**Point defects in crystals that contain aluminium and their calculated change in volume per atom and distance to the site's neighbours**

We consider 7 point defects in crystals that contain aluminium. Their change in volume per atom and distance to the site's neighbours, given in the table, are results of CHGNet 0.3.0 calculations carried out in the chgnet package.

```
crystal     crystal structure                      defect  change in volume (%)  mean distance to neighbours (Å)
Mn3AlC                  Pm-3m                       25% B                 1.234                           1.9363
Al2CuSiN4               P-6m2  Ag-doped, cell of 32 atoms                 1.809                           2.0410
AlGa2In2P5                R3m                       5% Si                 0.418                           2.4777
AlGa4As5                 Imm2  Ge-doped, cell of 30 atoms                 0.687                           2.5115
CaAl2Si2                P-3m1  As-doped, cell of 30 atoms                −0.217                           2.6137
GaAlSb2                   R3m                      25% Zn                −1.057                           2.6534
Ti2Al3Cu                   Cm                    5.56% Zn                −0.220                           2.7889
```

Among these crystals, Ti2Al3Cu with 5.56% Zn has the largest distance to the site's neighbours and Mn3AlC with 25% B the smallest. A larger distance to the site's neighbours is generally accompanied by a smaller change in volume per atom in this table. Consider, as a counterexample, Ag-doped Al2CuSiN4 and Mn3AlC with 25% B. The distance to the site's neighbours is 2.0410 Å for Ag-doped Al2CuSiN4 and 1.9363 Å for Mn3AlC with 25% B, whereas the change in volume per atom is 1.809 % and 1.234 %, so the change in volume per atom of Ag-doped Al2CuSiN4 is larger despite its larger distance to the site's neighbours.